We calculate volume per atom and density for 6 crystals that contain cadmium with PET-OMat-S, running UPET, and list the results below. Unlike the other columns, the mean atomic mass is read off the formula rather than computed.

| crystal | volume per atom (Å³) | mean atomic mass (u) | density (g/cm³) |
|---|---|---|---|
| Mg2CdO3 (P6_3mc) | 13.76 | 35 | 4.2 |
| MgCdGe2O4 (R3m) | 14.63 | 43 | 4.9 |
| AlInCdO4 (Imma) | 12.56 | 45 | 6.0 |
| Zn3CdSe2S2 (Cmm2) | 23.30 | 66 | 4.7 |
| CdW6SiSe6 (P-6) | 20.38 | 123 | 10.0 |
| Cd2Bi (P6/mmm) | 26.88 | 145 | 8.9 |

The volume per atom spans from 12.56 Å³ for AlInCdO4 to 26.88 Å³ for Cd2Bi. The volume per atom and the mean atomic mass tend to rise together here: a larger volume per atom usually comes with a higher mean atomic mass. Not every pair follows the pattern. For Mg2CdO3 and AlInCdO4, the volumes per atom are 13.76 Å³ and 12.56 Å³, so Mg2CdO3 has the larger volume per atom, yet the mean atomic masses are 35 u and 45 u, and the mean atomic mass of Mg2CdO3 is the lower one. Among these crystals, 3 contain oxygen. Their volume per atom averages 13.65 Å³, while the rest average 23.52 Å³. These results do not settle whether all the crystals can be made. A few of them exist only on paper.